# Table of band gap, shear modulus and Poisson's ratio for crystals that contain sulfur

Listed below are the band gap, shear modulus and Poisson's ratio of 17 crystals that contain sulfur, each computed at the PBEsol level with VASP.

| crystal | band gap (eV) | shear modulus (GPa) | Poisson's ratio |
|---|---|---|---|
| KYSO (P2/m) | 2.1 | 37.6 | 0.22 |
| CsYS2 (R-3m) | 2.0 | 27.6 | 0.25 |
| AlGaTeS2 (Imm2) | 1.9 | 20.0 | 0.21 |
| Ba2SO (P4/mmm) | 1.5 | 30.3 | 0.27 |
| NbAg3TeS3 (R3m) | 1.4 | 14.2 | 0.29 |
| Y2Tl2TeS3 (Cm) | 1.3 | 24.8 | 0.26 |
| Mg3Cd3Se5S (P3m1) | 1.2 | 14.9 | 0.37 |
| ScInAg2S4 (P2/m) | 0.8 | 10.6 | 0.40 |
| Cd4SeS3 (Amm2) | 0.8 | 16.9 | 0.37 |
| Ba2HfSe2S2 (I4/mmm) | 0.5 | 30.5 | 0.28 |
| BaTiS3 (P4mm) | 0.0 | 37.1 | 0.28 |
| TlNi2S2 (I4/mmm) | 0.0 | 20.2 | 0.34 |
| GaAgHg2Se3S (Cm) | 0.0 | 16.6 | 0.37 |
| Cu2TeS (I-42d) | 0.0 | 7.8 | 0.45 |
| ZnCd2TeS2 (P3m1) | 0.0 | 17.4 | 0.36 |
| ZnHg2S3 (P3m1) | 0.0 | 19.1 | 0.36 |
| ScPb3S4 (Pm-3m) | 0.0 | 27.8 | 0.32 |

On the whole, the Poisson's ratio and the shear modulus moved in opposite directions: crystals whose Poisson's ratio was higher mostly had a lower shear modulus. For Ba2HfSe2S2 and AlGaTeS2, the relation was reversed: Ba2HfSe2S2 had the higher Poisson's ratio (0.28, compared with 0.21), yet its shear modulus (30.5 GPa) was higher than that of AlGaTeS2 (20.0 GPa). Grouping the crystals showed that the 3 that contain yttrium had an average Poisson's ratio of 0.24, while the remaining ones had an average of 0.33. With 0.45, Cu2TeS showed the highest Poisson's ratio of all entries. At the other end, the Poisson's ratio of AlGaTeS2 was 0.21.

The band gaps from PBEsol are typically lower than those found by measurement.